**Crystals that contain magnesium, Poisson's ratio, effective electron mass, longitudinal speed of sound and Young's modulus**

We calculated Poisson's ratio, effective electron mass, longitudinal speed of sound and Young's modulus for 6 crystals that contain magnesium with r2SCAN+D4, running the unnamed code. The values follow.

| crystal | Poisson's ratio | electron mass (mₑ) | longitudinal speed of sound (km/s) | Young's modulus (GPa) |
|---|---|---|---|---|
| CaMg2N2 (P-3m1) | 0.201 | 0.249 | 8.662 | 201.5 |
| CaMg2As2 (P-3m1) | 0.203 | 0.388 | 5.699 | 100.1 |
| MgZnCd2S4 (Pm) | 0.358 | 0.205 | 4.794 | 55.4 |
| MgHg3S4 (P3m1) | 0.383 | 0.071 | 3.583 | 42.3 |
| CaMg2Bi2 (P-3m1) | 0.226 | 0.299 | 3.656 | 65.7 |
| CaMg2Sb2 (P-3m1) | 0.223 | 0.314 | 4.655 | 74.2 |

Broadly, effective electron mass falls as Poisson's ratio rises. CaMg2Sb2 and CaMg2N2 go against this tendency. The Poisson's ratio of CaMg2Sb2 is 0.223 and that of CaMg2N2 is 0.201, but the effective electron mass of CaMg2Sb2, 0.314 mₑ, is larger than that of CaMg2N2, 0.249 mₑ. With Poisson's ratio 0.201 for CaMg2N2 and 0.203 for CaMg2As2, the two are close, yet their effective electron masses differ clearly: 0.249 mₑ against 0.388 mₑ.